With r2SCAN in GPAW, we calculate the bulk modulus and lattice parameter c of 12 crystals of space group I-42d and list them below.

```
crystal  bulk modulus (GPa)    c (Å)
AgGaS2                 69.6  10.4290
ZnCdTe2                45.1  12.5336
GaInAs2                65.6  11.7151
CdSnAs2                55.4  12.0186
Ga2SiSe                65.9  11.5125
Ga2GeSe                61.6  11.5911
ZnSiAs2                77.9  10.9357
GaAuTe2                54.3  12.2597
GaCuS2                 86.3  10.5506
InAgS2                 59.3  11.3151
ZnGeAs2                71.0  11.1960
GaAgTe2                46.8  12.1100
```

The bulk modulus and the lattice parameter c mostly move in opposite directions in this table. Compare GaInAs2 and InAgS2. The bulk modulus of GaInAs2 is higher, 65.6 GPa against 59.3 GPa, but its lattice parameter c is larger: 11.7151 Å against 11.3151 Å. Compare also ZnSiAs2 and AgGaS2: the bulk modulus is 77.9 GPa for ZnSiAs2 and 69.6 GPa for AgGaS2, so ZnSiAs2 has the higher bulk modulus. The lattice parameter c, however, is larger for ZnSiAs2 (10.9357 Å) than for AgGaS2 (10.4290 Å). The bulk modulus ranges from 45.1 GPa for ZnCdTe2 to 86.3 GPa for GaCuS2.